### Crystals of space group Amm2 that contain sulfur: formation energy, density and minimum optical phonon frequency

We use SevenNet to calculate, with SevenNet-l3i5, the formation energy, density and minimum optical phonon frequency of 10 crystals of space group Amm2 that contain sulfur. The table collects the results. Unlike the other columns, the mean atomic mass is not a calculated result but follows from the formula.

| crystal | mean atomic mass (u) | formation energy (eV/atom) | density (g/cm³) | min. optical phonon at Γ (cm⁻¹) |
|---|---|---|---|---|
| Nb6PbS16 | 56 | −0.6420 | 3.97 | −91.26 |
| Zn3CdS4 | 55 | −0.7111 | 3.99 | 31.70 |
| SnPbSO2 | 78 | −0.8648 | 7.43 | −144.15 |
| Zr2Pb2Se5S | 102 | −0.9059 | 5.57 | −50.22 |
| Ba2Fe4Se3S3 | 69 | −0.9157 | 5.35 | 20.13 |
| Zr3HfS8 | 59 | −1.3308 | 4.63 | 46.40 |
| Ca2Zr2Se5S | 69 | −1.3579 | 4.04 | −95.77 |
| Sr2Zr2Se5S | 78 | −1.4990 | 4.70 | −74.00 |
| Ba2Zr2Se5S | 88 | −1.6369 | 5.10 | −43.12 |
| ZrTiS3O | 42 | −1.6500 | 3.64 | −61.92 |

We find the highest minimum optical phonon frequency for Zr3HfS8, at 46.40 cm⁻¹, and the lowest minimum optical phonon frequency for SnPbSO2, at −144.15 cm⁻¹. Here the minimum optical phonon frequency gives no clear guide to the mean atomic mass. Each step down the group raises the minimum optical phonon frequency: Ca2Zr2Se5S −95.77 cm⁻¹, Sr2Zr2Se5S −74.00 cm⁻¹, Ba2Zr2Se5S −43.12 cm⁻¹. In this table, a negative frequency marks an imaginary mode. An imaginary mode tells us that the structure is not stable in this form.